Below are 6 crystals that contain lead with their mean nearest-neighbour distance and refractive index. Each value was calculated in VASP with PBEsol.

| crystal | mean nearest-neighbour distance (Å) | long-wavelength refractive index |
|---|---|---|
| BaZr2PbO6 (Cm) | 2.1528 | 2.34 |
| PbZrO3 (P4mm) | 2.1341 | 2.49 |
| ZrHfPb2O6 (P4mm) | 2.1296 | 2.48 |
| TiSnPb2O6 (I4mm) | 2.0758 | 2.62 |
| TiSiPb2O6 (Fm-3m) | 2.0142 | 2.72 |
| PbTiO3 (Amm2) | 1.9875 | 2.75 |

The table shows a trend. Where the mean nearest-neighbour distance is larger, the refractive index is mostly lower. PbZrO3 is an exception. Its mean nearest-neighbour distance is larger than that of ZrHfPb2O6 (2.1341 Å against 2.1296 Å). Yet its refractive index is higher: 2.49 against 2.48. Among these crystals, the mean nearest-neighbour distance of BaZr2PbO6 is largest, at 2.1528 Å. The mean nearest-neighbour distance of PbTiO3 is smallest, at 1.9875 Å.

Whether a crystal can be made is not shown by these calculations. Some entries are known only in theory.